For 13 crystals of space group P3m1 that contain carbon, the lattice parameter a, transverse speed of sound and elastic constant C13 were computed at the SevenNet-l3i5 level with SevenNet 0.13.0. The results are collected in the table.

\begin{tabular}{lrrr}
\hline
crystal & a (Å) & transverse speed of sound (km/s) & C13 (GPa) \\
\hline
Tl2CO & 3.78 & 1.6 & 46 \\
In2CO & 3.71 & 2.4 & 74 \\
Ga2CO & 3.35 & 3.1 & 79 \\
Ti2NbAs2C & 3.29 & 2.9 & 125 \\
TiGeC2 & 3.29 & 3.5 & 130 \\
ZrNbC & 3.25 & 3.1 & 90 \\
HfMoC & 3.20 & 2.7 & 174 \\
Si7PbC8 & 3.15 & 4.8 & 99 \\
NbWC & 3.13 & 2.5 & 183 \\
HfTiCN & 3.12 & 3.6 & 136 \\
TaMoAsC & 3.09 & 2.6 & 137 \\
HfVCN & 3.07 & 3.4 & 195 \\
Ta2NbCN2 & 2.98 & 3.6 & 182 \\
\hline
\end{tabular}

The lattice parameter a ranges from 2.98 Å for Ta2NbCN2 to 3.78 Å for Tl2CO. Crystals with a higher elastic constant C13 tend to have a smaller lattice parameter a. An exception is formed by TiGeC2 and Si7PbC8: the elastic constant C13 of TiGeC2 (130 GPa) is higher than that of Si7PbC8 (99 GPa), yet its lattice parameter a (3.29 Å) is larger than that of Si7PbC8 (3.15 Å). A further exception is given by HfMoC and HfTiCN. The elastic constant C13 of HfMoC (174 GPa) is higher than that of HfTiCN (136 GPa), yet the lattice parameter a of HfMoC (3.20 Å) is larger than that of HfTiCN (3.12 Å). A steady rise of the lattice parameter a is observed down the group in the series Ga2CO 3.35 Å, In2CO 3.71 Å, Tl2CO 3.78 Å, in which only one element is changed. Averaged over the 3 crystals that contain oxygen, the lattice parameter a is 3.61 Å. For the other crystals the average is 3.16 Å. It cannot be concluded from calculations of this kind that all of these crystals can be made. Some exist only on paper.